Distance to the site's neighbours, change in volume per atom and density of states near the Fermi level of point defects in crystals that contain carbon from calculation

Using the unnamed code, we computed the distance to the site's neighbours, change in volume per atom and density of states near the Fermi level of 12 point defects in crystals that contain carbon at the PBE level. The results are listed in the table.

| crystal | crystal structure | defect | mean distance to neighbours (Å) | change in volume (%) | DOS within 0.4 eV of the Fermi level (states/eV per atom) |
|---|---|---|---|---|---|
| MoSi3C4 | Cm | Ga-doped, cell of 32 atoms | 2.039 | 1.0 | 0.23 |
| La2C3 | I-43d | N-doped, cell of 40 atoms | 1.335 | −0.2 | 0.60 |
| In2CO | R3m | N-doped, cell of 28 atoms | 2.211 | −0.5 | 0.18 |
| Ti3Al2W3C4 | P-3m1 | Ta-doped, cell of 48 atoms | 2.130 | 0.2 | 0.36 |
| Ti3WC4 | R-3m | Hf-doped, cell of 32 atoms | 2.232 | 1.5 | 0.28 |
| Zr8CN7 | C2/m | 7.14% B | 2.320 | 1.2 | 0.31 |
| HfTa2C3 | Immm | O-doped, cell of 30 atoms | 2.363 | 0.2 | 0.28 |
| HfNbCN | R3m | 25% Zr | 2.292 | 0.3 | 0.33 |
| Zr2Hf4C3N3 | Cm | 8.33% B | 2.328 | 0.5 | 0.21 |
| Si2GeSnC2 | P3m1 | Sb-doped, cell of 54 atoms | 2.470 | 0.9 | 0.15 |
| Si3GeSnC3 | P3m1 | In-doped, cell of 32 atoms | 2.690 | 0.2 | 0.17 |
| Si3Ge4Sn2C | Imm2 | In-doped, cell of 30 atoms | 2.585 | 1.9 | 0.18 |

The density of states near the Fermi level ranges from 0.15 states/eV per atom for Sb-doped Si2GeSnC2 to 0.60 states/eV per atom for N-doped La2C3. A larger distance to the site's neighbours is, for most of the crystals, accompanied by a lower density of states near the Fermi level. This trend is not without exceptions. O-doped HfTa2C3 has a larger distance to the site's neighbours than N-doped In2CO (2.363 Å against 2.211 Å), yet its density of states near the Fermi level is higher (0.28 states/eV per atom against 0.18 states/eV per atom). A mean density of states near the Fermi level of 0.17 states/eV per atom is found for the 3 crystals that contain germanium, and one of 0.31 states/eV per atom for all others.